Work function and net spin moment per atom across films that contain selenium

For 8 films that contain selenium we now have work function and net spin moment per atom, calculated at the LDA level in SIESTA. They are all in the table. Structures come from an earlier relaxation with PBEsol.

| crystal | crystal structure | film | work function (eV) | net moment per atom (μB) |
|---|---|---|---|---|
| Co3Se4(001) | C2/m | 5.3 Å | 5.094 | 0.1 |
| Fe3Te4Se2(010) | – | 9 Å, Se at the surface | 5.045 | 0.3 |
| MnSe2(001) | Pa-3 | 11.6 Å | 4.963 | 0.7 |
| Fe3Se2S(10-10) | – | 10 Å, S at the surface | 5.234 | 1.1 |
| Fe3TeSe2(10-10) | – | 10 Å, Te at the surface | 4.651 | 1.0 |
| Ba2CoAg2Se2O2(100) | I4/mmm | 4.0 Å | 2.711 | 0.3 |
| FeSe(10-10) | – | 10 Å, Se at the surface | 5.046 | 1.0 |
| Cr3Se4(001) | C2/m | 16.8 Å | 4.944 | 1.4 |

Knowing the net spin moment per atom here doesn't tell you much about the work function. The net spin moment per atom of Cr3Se4(001) is largest in the table at 1.4 μB, while that of Co3Se4(001) is smallest at 0.1 μB.